## Calculated lattice parameter c and effective electron mass of crystals of space group P4/mnc

Calculated values (r2SCAN, VASP) of the lattice parameter c and effective electron mass are listed for 6 crystals of space group P4/mnc. The mean atomic mass is not a calculated result. It follows from the formula.

| crystal | c (Å) | mean atomic mass (u) | electron mass (mₑ) |
|---|---|---|---|
| K2SnBr6 | 11.059 | 75.1 | 0.50 |
| K2GeBr6 | 10.837 | 70.0 | 0.48 |
| K2SnI6 | 12.246 | 106.5 | 0.39 |
| K2TeBr6 | 11.143 | 76.1 | 0.63 |
| K2SnCl6 | 10.322 | 45.5 | 0.63 |
| K2PbBr6 | 11.314 | 85.0 | 0.43 |

- Mean atomic mass and effective electron mass mostly run opposite: a higher mean atomic mass usually means a smaller effective electron mass.
- An exception: the mean atomic mass of K2TeBr6 is higher than that of K2GeBr6 (76.1 u against 70.0 u), but its effective electron mass is larger (0.63 mₑ against 0.48 mₑ).
- The mean atomic mass of K2SnBr6, 75.1 u, is close to that of K2TeBr6, 76.1 u. Their effective electron masses, 0.50 mₑ and 0.63 mₑ, are not.